Using PBE as implemented in VASP 6.6.1, we computed the maximum atomic spin moment and work function of 17 films with (001) faces, and the table shows them side by side.

| crystal | crystal structure | film | max. spin moment of an atom (μB) | work function (eV) |
|---|---|---|---|---|
| MnO2(001) | rutile | 7.2 Å | 2.843 | 5.6 |
| Ti3Se2O4(001) | – | 9 Å, Se at the surface | 0.483 | 5.4 |
| Ni3Pt(001) | C2/m | 8.5 Å | 0.782 | 5.2 |
| Ni(001) | fcc | 7.0 Å | 0.712 | 4.9 |
| MnTe2(001) | – | 8 Å, Mn at the surface | 3.339 | 4.9 |
| FeNi(001) | P2/m | 6.2 Å | 2.813 | 4.8 |
| CoPd(001) | Fd-3m | 3.8 Å | 2.021 | 4.8 |
| FeB(001) | Pnma | 4.0 Å | 2.356 | 4.7 |
| Fe2Ni(001) | I4/mmm | 22.2 Å | 2.797 | 4.6 |
| CoCu2(001) | I4/mmm | 11.2 Å | 1.655 | 4.5 |
| CrGeTe2(001) | Pnnm | 6.1 Å | 3.744 | 4.5 |
| MnCrAlSb(001) | P2_1 | 9.9 Å | 3.395 | 4.2 |
| Fe2N(001) | Pbcn | 4.7 Å | 2.270 | 3.9 |
| Fe(001) | bcc | 18.4 Å | 2.942 | 3.9 |
| TiAl5Co(001) | – | 13 Å, Ti at the surface | 0.188 | 3.3 |
| LaCe2Te3(001) | – | 10 Å, Ce at the surface | 1.122 | 2.8 |
| GdN(001) | rock salt | 5.0 Å | 6.791 | 2.4 |

As far as this table goes, work function and maximum atomic spin moment appear unrelated.